Here are 8 iron-doped crystals that contain silicon. The change in volume per atom and distance to the site's neighbours in each row come from PBE calculations run in GPAW.

| crystal | crystal structure | defect | change in volume (%) | mean distance to neighbours (Å) |
|---|---|---|---|---|
| Si3Ge4Pb | Amm2 | Fe-doped, cell of 32 atoms | -3.18 | 2.37 |
| CaAl2Si2 | P-3m1 | Fe-doped, cell of 30 atoms | -1.00 | 2.41 |
| TaSiC2 | P6_3mc | Fe-doped, cell of 32 atoms | 0.18 | 2.04 |
| Co3NiSi8 | Fmmm | Fe-doped, cell of 24 atoms | 0.21 | 2.32 |
| CoNiSi4 | Pmmn | Fe-doped, cell of 24 atoms | 0.14 | 2.32 |
| SiGeO4 | Cmmm | Fe-doped, cell of 24 atoms | 1.61 | 1.89 |
| Co4Si3Ge | R3 | Fe-doped, cell of 32 atoms | 0.13 | 2.57 |
| SiGe | P-6m2 | Fe-doped, cell of 36 atoms | -0.23 | 2.34 |

Crystals with a larger change in volume per atom mostly have a smaller distance to the site's neighbours. Fe-doped Si3Ge4Pb and Fe-doped Co4Si3Ge are one counterexample. The change in volume per atom of Fe-doped Co4Si3Ge (0.13 %) is larger than that of Fe-doped Si3Ge4Pb (-3.18 %), but the distance to the site's neighbours of Fe-doped Co4Si3Ge (2.57 Å) is larger than that of Fe-doped Si3Ge4Pb (2.37 Å). The distance to the site's neighbours ranges from 1.89 Å for Fe-doped SiGeO4 up to 2.57 Å for Fe-doped Co4Si3Ge. Split the table: 3 crystals contain cobalt. Their mean distance to the site's neighbours is 2.40 Å, against 2.21 Å for the rest.